### Calculated band gaps for crystals that contain tellurium

I used VASP 6.6.1 with LAK to calculate the band gaps of the 20 crystals that contain tellurium in this table. Structure relaxation was done earlier, with PBEsol. The mean atomic mass in the table is not a calculated result. It follows from the formula.

```
crystal      structure  mean atomic mass (u)  band gap (eV)
CdPb3Te4          R-3m                   156           0.58
Pb6Te2Se3S          Pm                   147           0.97
Pb2TeS            R-3m                   144           1.04
PtSnTe4           P2/m                   137           0.00
Cs2Te         P6_3/mmc                   131           2.36
Ga2Tl2Te3Se       Fmm2                   126           0.84
SnTe2            Fd-3m                   125           0.00
NaBiTe2           R-3m                   122           1.60
Sn3Te2Se         P-3m1                   115           0.00
ZnCd3Te4          Cmmm                   114           0.00
Ge2Sb2Te5           Cm                   114           0.00
Sn6Te3Se2S        C2/m                   107           0.00
GeSnTeSe        P4/mmm                    99           0.00
GaCuTe2          I-42d                    97           1.00
LiInTe2           P3m1                    94           0.64
MgCd3Te2SeS       Pmm2                    91           1.53
CaTe         rock salt                    84           2.01
Sc2TeSeO            Cm                    62           0.00
NaLiTe            Pnma                    53           3.40
TiTeO4            Cmmm                    40           0.88
```

There is no clear tendency linking mean atomic mass and band gap among these entries. Mean band gap: 0.00 eV for the 5 crystals that contain tin, 1.12 eV for the others.